Computed minimum direct gaps for crystals that contain cadmium

Using VASP at the mBJ level, I obtained the minimum direct gaps for 9 crystals that contain cadmium, as tabulated below. The structures used here had been relaxed beforehand with LDA, a different method. I list the mean atomic mass for reference. It follows from the chemical formula rather than from the calculations.

```
crystal      structure  mean atomic mass (u)  minimum direct gap (eV)
CdHg2Se3          C222                 125.1                     0.69
ZnCdTe2          P-4m2                 108.2                     2.23
CdHgSeS            R3m                 106.0                     1.02
CdSe       zinc blende                  95.7                     2.01
ZnCdSe2          P-4m2                  83.9                     2.38
Cd8Se3S5            Pm                  81.0                     2.34
Zn4CdSe5         I-4m2                  76.9                     2.66
ZnCdSeS            R3m                  72.2                     2.73
Mg4ZnCdO6         P2/m                  30.9                     4.67
```

I find the largest minimum direct gap for Mg4ZnCdO6 and the smallest for CdHg2Se3, at 4.67 eV and 0.69 eV respectively. A higher mean atomic mass mostly goes along with a smaller minimum direct gap in this set.

An exception: ZnCdTe2 has a higher mean atomic mass than CdHgSeS (108.2 u against 106.0 u), yet its minimum direct gap of 2.23 eV is larger than the 1.02 eV of CdHgSeS. Among the crystals, 5 contain zinc. Their mean minimum direct gap is 2.93 eV, compared with 1.51 eV for the others.